Table of lattice parameter a and elastic constant C11 for crystals with the hcp structure

I calculated the lattice parameter a and elastic constant C11 of 12 crystals with the hcp structure with PET-OMat-S in UPET, and the table below lists the results.

```
crystal  a (Å)  C11 (GPa)
Co       2.493     285.42
Pd       2.775     212.52
Re       2.786     516.21
Al       2.823     121.69
Au       2.916     151.60
Ti       2.931     194.18
Mg       3.185      59.51
Zr       3.240     121.89
Sc       3.329      79.28
Tl       3.612      30.39
Gd       3.621      58.96
Y        3.656      58.27
```

I get the smallest lattice parameter a for Co (2.493 Å) and the largest lattice parameter a for Y (3.656 Å). On the whole the elastic constant C11 falls as the lattice parameter a rises, with some exceptions. Compare Ti and Al. The lattice parameter a of Ti is larger (2.931 Å against 2.823 Å), and still its elastic constant C11 is higher (194.18 GPa against 121.69 GPa). The lattice parameter a hardly separates Re from Al (2.786 Å against 2.823 Å), while the elastic constant C11 does: 516.21 GPa against 121.69 GPa.